# Ionisation energy, surface energy, mean nearest-neighbour distance and band gap across films that contain hafnium

Here 7 films that contain hafnium appear with their ionisation energy, surface energy, mean nearest-neighbour distance and band gap, each computed with PBE using the unnamed code.

| crystal | crystal structure | film | ionisation energy (eV) | surface energy (J/m²) | mean nearest-neighbour distance (Å) | band gap (eV) |
|---|---|---|---|---|---|---|
| HfGeO4(100) | Cmmm | 13.2 Å | 7.805 | 0.769 | 1.9239 | 1.1 |
| ZrHfO4(100) | P2_1 | 5.1 Å | 7.319 | 1.360 | 2.0082 | 3.5 |
| HfO2(001) | P2_1/c | 13.2 Å | 7.041 | 1.381 | 2.0294 | 3.8 |
| HfTiO4(100) | C2/m | 15.4 Å | 6.045 | 0.873 | 1.9506 | 2.3 |
| KLaHf2O6(100) | Imm2 | 11.7 Å | 5.880 | 0.962 | 2.1361 | 3.7 |
| Sr2ZrHfO6(100) | I4/m | 5.8 Å | 5.239 | 0.954 | 2.0988 | 3.5 |
| HfWO4(100) | P-1 | 5.0 Å | 3.479 | 1.682 | 1.9905 | 0.4 |

The band gap peaks at 3.8 eV for HfO2(001) and bottoms out at 0.4 eV for HfWO4(100). In most pairs of crystals, the one with the larger mean nearest-neighbour distance also has the larger band gap. Compare KLaHf2O6(100) with HfO2(001): KLaHf2O6(100) has the larger mean nearest-neighbour distance (2.1361 Å versus 2.0294 Å) but the smaller band gap (3.7 eV versus 3.8 eV).